Crystals that contain molybdenum: minimum direct gap and volume per atom

Using SIESTA with vdW-DF-C09, the minimum direct gap and volume per atom were calculated for 17 crystals that contain molybdenum. The table below shows what came out. The mean atomic mass in the table comes from the formula of each crystal, not from the calculations.

```
crystal	structure	mean atomic mass (u)	minimum direct gap (eV)	volume per atom (Å³)
ZnMoO4	C2/c	37.6	2.5	11.6
MoO3	Pnma	36.0	2.4	12.3
Ba2CaMoO6	I4/m	50.7	2.1	14.6
Al2MoO6	P-31m	27.3	2.1	9.4
HfAlGaMoO8	Cm	41.6	1.8	12.4
CdMoSnO6	P312	47.0	1.8	12.7
MoS2	P6_3/mmc	53.4	1.7	17.3
La2MoO6	P-31m	52.2	1.6	14.5
MoSe2	P6_3/mmc	84.6	1.4	20.2
WMo3S8	Pmm2	60.7	1.4	17.3
WMoSe4	P-6m2	99.3	1.3	20.2
WMoO4	P-6m2	57.3	1.3	11.3
Mo2TeS3	P3m1	69.3	1.0	19.0
MoSeS	P3m1	69.0	1.0	18.9
MoSeS	P-6m2	69.0	1.0	18.8
Tl2MoO6	P-31m	66.7	0.9	13.0
Mo2TeSe2S	P3m1	84.9	0.7	20.8
```

The crystal with the largest minimum direct gap is ZnMoO4 (2.5 eV), and the one with the smallest minimum direct gap is Mo2TeSe2S (0.7 eV). As a rule, crystals with a larger minimum direct gap have a lower mean atomic mass, though the rule does not hold in every case. We can see an exception when we compare WMoSe4 with Tl2MoO6. WMoSe4 has the larger minimum direct gap (1.3 eV against 0.9 eV), and yet its mean atomic mass of 99.3 u is higher than the 66.7 u of Tl2MoO6. We find another exception in MoSe2 and MoSeS (P3m1). Although the minimum direct gap is larger for MoSe2 (1.4 eV) than for MoSeS (P3m1) (1.0 eV), the mean atomic mass of MoSe2, 84.6 u, is higher than that of MoSeS (P3m1), which is 69.0 u. Taking the mean minimum direct gap over the 9 crystals that contain oxygen gives 1.8 eV. For the remaining crystals, the mean is 1.2 eV.